Here are 10 point defects in crystals that contain oxygen with their outward shift of the neighbours and defect formation energy. The values come from PET-OMAD-S+D3(BJ) calculations run in UPET 0.3.1.

| crystal | crystal structure | defect | mean outward shift of neighbours (Å) | defect formation energy (eV) |
|---|---|---|---|---|
| PbTiO3 | P4mm | Ti vacancy, cell of 29 atoms | 0.214 | 12.0 |
| CaH2CClO3 | C2/m | Ca vacancy, cell of 31 atoms | 0.044 | 8.3 |
| AlGa2InO6 | R3 | In-on-Al antisite, cell of 40 atoms | 0.166 | 4.2 |
| SiO2 | P1 | O vacancy (site 6 of 8), cell of 23 atoms | −0.184 | 1.1 |
| Au2O3 | Fdd2 | O vacancy (2-fold site), cell of 29 atoms | −0.167 | 1.0 |
| ZrHf2TiO8 | Pmm2 | Zr-on-Hf antisite (site 1 of 2), cell of 24 atoms | 0.013 | 0.3 |
| Cu7AgO4 | P2/m | Cu vacancy (site 3 of 4), cell of 23 atoms | −0.181 | 0.2 |
| GeSnO4 | Cmmm | Sn-on-Ge antisite, cell of 24 atoms | 0.109 | 0.1 |
| ZrTi2Pb3O9 | Pm | Zr-on-Ti antisite (5-fold site), cell of 30 atoms | 0.095 | −0.6 |
| HfTiO4 | P-42_1m | Hf-on-Ti antisite, cell of 24 atoms | 0.080 | −1.2 |

At the top end for outward shift of the neighbours is the Ti vacancy in PbTiO3 with 0.214 Å. At the bottom is the O vacancy in SiO2 with −0.184 Å. I don't see any clear relation between the defect formation energy and the outward shift of the neighbours in this table.